## Crystals that contain platinum: formation energy and density

Calculated formation energy and density of 10 crystals that contain platinum (PET-OMat-S, UPET). The mean atomic mass requires no calculation, only the formula.

```json
[
  {"crystal": "Au4Pt (R-3m)", "mean atomic mass (u)": 197, "formation energy (eV/atom)": 0.00, "density (g/cm³)": 18.78},
  {"crystal": "ErPt4Re (F-43m)", "mean atomic mass (u)": 189, "formation energy (eV/atom)": -0.22, "density (g/cm³)": 17.85},
  {"crystal": "FePt2 (P-3m1)", "mean atomic mass (u)": 149, "formation energy (eV/atom)": -0.18, "density (g/cm³)": 16.88},
  {"crystal": "Ni3Pt2 (C2/m)", "mean atomic mass (u)": 113, "formation energy (eV/atom)": -0.08, "density (g/cm³)": 14.58},
  {"crystal": "Co10NiPt5 (Pm)", "mean atomic mass (u)": 101, "formation energy (eV/atom)": -0.06, "density (g/cm³)": 13.47},
  {"crystal": "Cu3AgPt (Cm)", "mean atomic mass (u)": 99, "formation energy (eV/atom)": -0.02, "density (g/cm³)": 11.86},
  {"crystal": "Mn5Ni4Pt3 (Pm)", "mean atomic mass (u)": 91, "formation energy (eV/atom)": -0.17, "density (g/cm³)": 11.67},
  {"crystal": "Al2GaCo2Pt (Cmmm)", "mean atomic mass (u)": 73, "formation energy (eV/atom)": -0.56, "density (g/cm³)": 9.38},
  {"crystal": "PtP2 (Pa-3)", "mean atomic mass (u)": 86, "formation energy (eV/atom)": -0.70, "density (g/cm³)": 9.00},
  {"crystal": "SrPtAs (P6_3/mmc)", "mean atomic mass (u)": 119, "formation energy (eV/atom)": -1.00, "density (g/cm³)": 8.18}
]
```

Of all entries, Au4Pt has the highest density and SrPtAs the lowest density, at 18.78 g/cm³ and 8.18 g/cm³. Crystals with a higher mean atomic mass mostly have a higher density. SrPtAs is an exception: its mean atomic mass is higher than that of Cu3AgPt (119 u against 99 u), yet its density is lower (8.18 g/cm³ against 11.86 g/cm³). SrPtAs has heavier atoms yet is less dense than Cu3AgPt, because they take up more room: 24.204 Å³ per atom against 13.820 Å³.